For 10 crystals that contain niobium, we calculated the longitudinal speed of sound, maximum zone-centre phonon frequency without LO shift, mean nearest-neighbour distance and Young's modulus with MACE-MPA-0, using MACE. The results are collected in the table that follows.

```
crystal	structure	longitudinal speed of sound (km/s)	max. phonon at Γ, no LO shift (cm⁻¹)	mean nearest-neighbour distance (Å)	Young's modulus (GPa)
Nb2Se5	Pbam	1.9	235	2.472	15.44
NbCo4Mo	C2/m	5.5	213	2.535	176.84
ZrHfNb2O8	C222	5.6	618	2.066	89.80
Nb3Co3Ru5Mo	Pmm2	5.6	214	2.665	203.65
NbCr2WN2	P4mm	6.1	531	2.083	256.12
Ta2NbSi4Ge2	C2	6.8	348	2.617	333.71
TaNbMo2P4	Amm2	6.9	262	2.460	322.64
Nb2MnCrP2	Pmn2_1	7.0	401	2.393	258.01
TiNb2CN2	I4/mmm	7.6	611	2.131	258.49
Ti2NbSi4Ge2	C222	7.7	358	2.555	284.89
```

The highest longitudinal speed of sound belongs to Ti2NbSi4Ge2 (7.7 km/s), while Nb2Se5 has the lowest (1.9 km/s). Crystals with a higher longitudinal speed of sound tend to have a higher Young's modulus as well. One exception is TiNb2CN2. Its longitudinal speed of sound of 7.6 km/s is higher than the 6.8 km/s of Ta2NbSi4Ge2, but its Young's modulus, at 258.49 GPa, is lower than that of Ta2NbSi4Ge2, at 333.71 GPa.